### Density of states near the Fermi level, change in volume per atom and distance to the site's neighbours for point defects in crystals that contain aluminium

13 point defects in crystals that contain aluminium, each with its density of states near the Fermi level, change in volume per atom and distance to the site's neighbours. The numbers come from my PBEsol calculations in the unnamed code.

| crystal | crystal structure | defect | DOS within 0.4 eV of the Fermi level (states/eV per atom) | change in volume (%) | mean distance to neighbours (Å) |
|---|---|---|---|---|---|
| Al6NiPt3 | P3m1 | Cu-doped, cell of 30 atoms | 0.215 | −0.6 | 2.6628 |
| AlCuPt2 | P4/mmm | 25% Si | 0.221 | −0.4 | 2.6774 |
| Sc9Al3O2 | P-3m1 | 16.7% Co | 0.834 | −1.2 | 3.0173 |
| AlRu | CsCl type | 6.25% As | 0.626 | 1.0 | 2.7106 |
| ThAl8Pd4 | I4/mmm | Fe-doped, cell of 26 atoms | 0.391 | −1.5 | 2.5959 |
| Al3Ni2 | P-3m1 | Pb-doped, cell of 30 atoms | 0.277 | 2.3 | 2.7814 |
| AlNi7 | Fm-3m | Cd-doped, cell of 32 atoms | 1.299 | 1.7 | 2.5408 |
| Al2WMo5 | P-4m2 | Mn-doped, cell of 32 atoms | 0.470 | −1.0 | 2.8331 |
| Al3Ir | P6_3/mmc | 1.85% Ga | 0.230 | 0.0 | 2.7541 |
| TaAl3 | I4/mmm | Hg-doped, cell of 36 atoms | 0.211 | 1.2 | 2.8542 |
| AlPt3 | Cu3Au type | Ga-doped, cell of 32 atoms | 0.587 | 0.2 | 2.7534 |
| Al2Cu3Pt5 | C2/m | 6.67% Zn | 0.478 | −0.3 | 2.6699 |
| Al2BiP | R-3m | 3.12% Hf, −1.2% biaxial strain in the (0001) plane | 0.392 | −0.4 | 2.5773 |

Sorting by distance to the site's neighbours gives no clear order in the change in volume per atom.